Worked example with crystals of four elements and their volume per atom, longitudinal speed of sound and formation energy

In this example we computed the volume per atom, longitudinal speed of sound and formation energy of 10 crystals of four elements. Every calculation used SevenNet-l3i5 and was run in SevenNet 0.13.0.

| crystal | structure | volume per atom (Å³) | longitudinal speed of sound (km/s) | formation energy (eV/atom) |
|---|---|---|---|---|
| Mg2ZnCdO4 | P4mm | 11.05 | 5.9 | -1.8559 |
| Ni7PdPtRu3 | Pmmm | 12.51 | 5.4 | 0.1152 |
| Mn3CoNiPt | P4mm | 13.16 | 4.5 | -0.1950 |
| RbKNb2O6 | P4/mmm | 13.55 | 7.9 | -2.3908 |
| KScSn2O6 | Amm2 | 13.74 | 6.0 | -1.9367 |
| AlCoAgPt | P4mm | 14.24 | 4.7 | -0.1457 |
| Sc2GaInS6 | R3 | 21.17 | 5.3 | -1.1683 |
| PtSn3Se2S6 | C2 | 24.17 | 3.4 | -0.3509 |
| AlGa3Ag4Te8 | C2 | 31.69 | 3.2 | -0.3140 |
| MgZn2Cd2Te5 | Imm2 | 33.20 | 3.4 | -0.5508 |

Of all the crystals, RbKNb2O6 had the highest longitudinal speed of sound (7.9 km/s), while AlGa3Ag4Te8 had the lowest (3.2 km/s). Next we compared the volume per atom with the longitudinal speed of sound. Crystals with a larger volume per atom mostly had a lower longitudinal speed of sound, though not in every case. The trend breaks for RbKNb2O6 and Mg2ZnCdO4. Although the volume per atom of RbKNb2O6 is larger (13.55 Å³, compared with 11.05 Å³ for Mg2ZnCdO4), the longitudinal speed of sound of RbKNb2O6 is higher (7.9 km/s, compared with 5.9 km/s). The mean longitudinal speed of sound was 6.6 km/s for the 3 crystals that contain oxygen and 4.3 km/s for all the others.